# Crystals of space group P2_1/m, calculated density and volume per atom

The following table contains calculated values of the density and volume per atom for 8 crystals of space group P2_1/m. The calculations were carried out in VASP with TPSS.

| crystal | density (g/cm³) | volume per atom (Å³) |
|---|---|---|
| SnSO3 | 4.154 | 15.892 |
| PdPtSiGe | 10.667 | 15.653 |
| Pt4Si3Ge | 12.601 | 15.438 |
| Pd4Si3Ge | 8.036 | 15.048 |
| PbSO3 | 6.499 | 14.678 |
| SrSO3 | 3.852 | 14.455 |
| CoPt3Si4 | 11.124 | 14.116 |
| Ni4Si3Ge | 6.663 | 12.201 |

SnSO3 is found to have the largest volume per atom in the table (15.892 Å³), while Ni4Si3Ge has the smallest (12.201 Å³). No clear relation between the volume per atom and the density is seen in this table.

The density follows from two quantities, the mean atomic mass and the volume per atom. Their quotient, taken with u and Å³ and multiplied by 1.6605, is the density in g/cm³. Along Ni4Si3Ge 12.201 Å³, Pd4Si3Ge 15.048 Å³, Pt4Si3Ge 15.438 Å³, where only one element moves down its group, each step is accompanied by a rise in the volume per atom.